Here are 11 point defects in crystals that contain lithium, each with its gap between filled and empty levels and maximum atomic spin moment as calculated using PBE in Quantum ESPRESSO.

\begin{tabular}{lrrrr}
\hline
crystal & crystal structure & defect & gap between filled and empty levels (eV) & max. spin moment of an atom (μB) \\
\hline
LiCrAsBr & P3m1 & Cr-on-Li antisite, cell of 36 atoms & 0.16 & 3.47 \\
Li2Al3AgO6 & C2/m & Li-on-Al antisite (site 1 of 2), cell of 36 atoms & 0.00 & 0.28 \\
LiVNiO4 & Cmcm & Cd-doped, cell of 28 atoms & 0.00 & 1.44 \\
Li4SeS & R-3m & 14.3\% As & 0.32 & 0.31 \\
Li8HfO6 & R-3 & 16.7\% N & 0.48 & 0.58 \\
CaLi3MnN3 & R-3 & Sb-doped, cell of 32 atoms & 0.00 & 1.95 \\
LiBiO3 & R-3c & 16.7\% N & 0.42 & 0.75 \\
Li2NbBiO6 & R-3 & Sn-doped, cell of 40 atoms & 0.00 & 0.09 \\
Li3PO4 & Pmn2\_1 & Mg-doped, cell of 32 atoms & 0.03 & 0.05 \\
LiIO3 & P6\_3 & W-doped, cell of 30 atoms & 0.00 & 0.05 \\
LiH2N & Fddd & 25\% Si & 0.56 & 0.06 \\
\hline
\end{tabular}

In this table, the gap between filled and empty levels does not rise or fall in any consistent way with the maximum atomic spin moment.